Listed below are the minimum direct gap and electron affinity of 15 films with (010) faces, as calculated using HSE03 and the VASP code. Prior to these calculations, the geometries were relaxed with PBE.

```
crystal          crystal structure              film  minimum direct gap (eV)  electron affinity (eV)
TiGeO4(010)                   Cmmm            16.3 Å                      2.3                    6.24
ZnSnAsP(010)                    Cc            12.3 Å                      1.2                    4.31
SiO2(010)                   Pna2_1            14.3 Å                      5.2                    3.96
Sb4Te3Se3(010)                C2/m             8.3 Å                      1.6                    3.92
TiO2(010)                     Pnma             3.8 Å                      4.9                    3.89
Ge2TeS(010)                     Cm             4.0 Å                      1.7                    3.85
Sc2GeTe3Se(010)               Imm2             8.8 Å                      1.1                    3.82
AlAgSeS(010)                    Cc             8.3 Å                      2.7                    3.75
Al2In3As4P(010)                 Cm             8.4 Å                      1.8                    3.73
GeSnS2(010)                     Cm             7.9 Å                      1.6                    3.67
ZrTiO4(010)               P2_12_12            12.8 Å                      4.0                    3.51
SiGe(010)                     Imm2  17.8 Å, H-capped                      1.4                    3.44
TeO2(010)               P2_12_12_1             7.7 Å                      4.1                    2.65
ZrHfO4(010)                   Pmmn             5.4 Å                      3.8                    1.94
HfO2(010)                   P2_1/c            10.4 Å                      2.7                    1.80
```

The minimum direct gap ranges from 1.1 eV for Sc2GeTe3Se(010) to 5.2 eV for SiO2(010). Within this set, the electron affinity does not vary in any consistent way with the minimum direct gap. For the 7 crystals that contain oxygen, the mean minimum direct gap amounts to 3.9 eV. The remaining crystals average 1.6 eV.